The table below lists the change in volume per atom and distance to the site's neighbours of 12 point defects in crystals that contain cobalt, all calculated with PET-OMat-S in UPET.

| crystal | crystal structure | defect | change in volume (%) | mean distance to neighbours (Å) |
|---|---|---|---|---|
| MnCoP | Pnma | 12.5% B | −2.3 | 2.2643 |
| CoP3 | Im-3 | Cu-doped, cell of 32 atoms | 1.4 | 2.3333 |
| Ti4Co7Ge6 | Im-3m | As-doped, cell of 34 atoms | 0.0 | 2.3590 |
| Co2NiSi6 | I4/mmm | Cu-doped, cell of 36 atoms | 0.7 | 2.3927 |
| ZrCo2 | cubic Laves | Fe-doped, cell of 24 atoms | 0.4 | 2.4261 |
| CoNi3Si8 | Pmmm | Zn-doped, cell of 24 atoms | 3.4 | 2.4721 |
| Al4CoAg | R-3m | Pd-doped, cell of 24 atoms | 1.8 | 2.5661 |
| NaCoO2 | R-3m | 25% Cl | 29.6 | 2.5886 |
| Zr2Co2BiSb | R3m | Sn-doped, cell of 24 atoms | −0.5 | 2.6708 |
| Co3Ni4Sn4 | P3m1 | 6.25% Fe | 0.4 | 2.7403 |
| Co2Ag | CdI2 type | 5.56% Au | 2.3 | 2.7411 |
| NbCo2 | cubic Laves | Ta-doped, cell of 24 atoms | 0.0 | 2.8141 |

In this set of crystals, knowing the distance to the site's neighbours tells us little about the change in volume per atom. The two show no clear connection. The distance to the site's neighbours spans a range from 2.2643 Å for MnCoP with 12.5% B up to 2.8141 Å for Ta-doped NbCo2.